## A table of minimum direct gaps for crystals that contain tin

Below you will find 8 crystals that contain tin, together with their minimum direct gaps. These numbers were calculated using VASP 6.6.1 and PBE. These calculations start from crystal structures that had been relaxed with another method, namely rVV10. The mean atomic mass is included for comparison. It follows from the formula rather than from the calculations.

```
crystal            minimum direct gap (eV)  mean atomic mass (u)
GeSnTe2 (Pmn2_1)                     0.385                111.63
Ge2Sn2TeSe2S (Pm)                    0.730                 87.54
Sn4TeSeS2 (Pm)                       0.820                 93.19
GeSnSe2 (Pmn2_1)                     0.834                 87.32
GeSnSe2 (Pmc2_1)                     0.910                 87.32
GeSnS2 (Pmn2_1)                      1.212                 63.86
GeSn3O4 (Cm)                         1.651                 61.59
SnSO4 (Pnma)                         3.921                 35.79
```

The minimum direct gap ranges from 0.385 eV for GeSnTe2 up to 3.921 eV for SnSO4. Broadly speaking, where the minimum direct gap is larger, the mean atomic mass is lower. Compare Sn4TeSeS2 with Ge2Sn2TeSe2S. Although Sn4TeSeS2 has the larger minimum direct gap of the two (0.820 eV and 0.730 eV), its mean atomic mass of 93.19 u is higher than the 87.54 u of Ge2Sn2TeSe2S. The series GeSnS2 1.212 eV, GeSnSe2 (Pmn2_1) 0.834 eV, GeSnTe2 0.385 eV changes just one element, going down a group of the periodic table. At each step, the minimum direct gap decreases.